# Computed bulk modulus, estimated Vickers hardness and mean nearest-neighbour distance of selected crystals that contain indium

The table below lists the bulk modulus, estimated Vickers hardness and mean nearest-neighbour distance of 14 crystals that contain indium. All values were calculated with PET-OMat-S in UPET.

```
crystal,structure,bulk modulus (GPa),estimated Vickers hardness (GPa),mean nearest-neighbour distance (Å)
In2SbAs,Pmn2_1,42.23,3.33,2.7255
In4SbAsP2,Pmm2,48.17,3.87,2.6469
AlIn2SbAs2,Imm2,48.54,3.96,2.6353
In4As3P,R3m,50.25,4.08,2.6411
In4As3P,I-42m,50.28,4.11,2.6271
AlIn5As6,Pmm2,50.64,4.15,2.6110
Ga5InSb3P3,Cm,53.13,4.91,2.4856
Ga3In3SbAs2P3,Pm,54.92,4.78,2.5055
InP,zinc blende,58.15,4.64,2.5805
Al3GaIn2As6,P3m1,58.36,4.92,2.5153
GaIn2B2P5,R3m,79.46,6.03,2.1804
GaInAsN,Cm,79.70,5.71,2.1893
AlIn5N6,P31m,130.58,9.53,2.0632
AlGa3In2N6,Pm,147.89,12.73,1.9780
```

Of all entries, AlGa3In2N6 shows the highest estimated Vickers hardness, at 12.73 GPa, while In2SbAs shows the lowest estimated Vickers hardness, at 3.33 GPa. In most cases, a larger mean nearest-neighbour distance goes together with a lower estimated Vickers hardness. A comparison of In4As3P (R3m) with AlIn2SbAs2 runs against this tendency: In4As3P (R3m) has a larger mean nearest-neighbour distance (2.6411 Å against 2.6353 Å), and yet its estimated Vickers hardness, 4.08 GPa, is higher than the 3.96 GPa of AlIn2SbAs2. The mean estimated Vickers hardness is 9.32 GPa for the 3 crystals that contain nitrogen and 4.43 GPa for all other entries.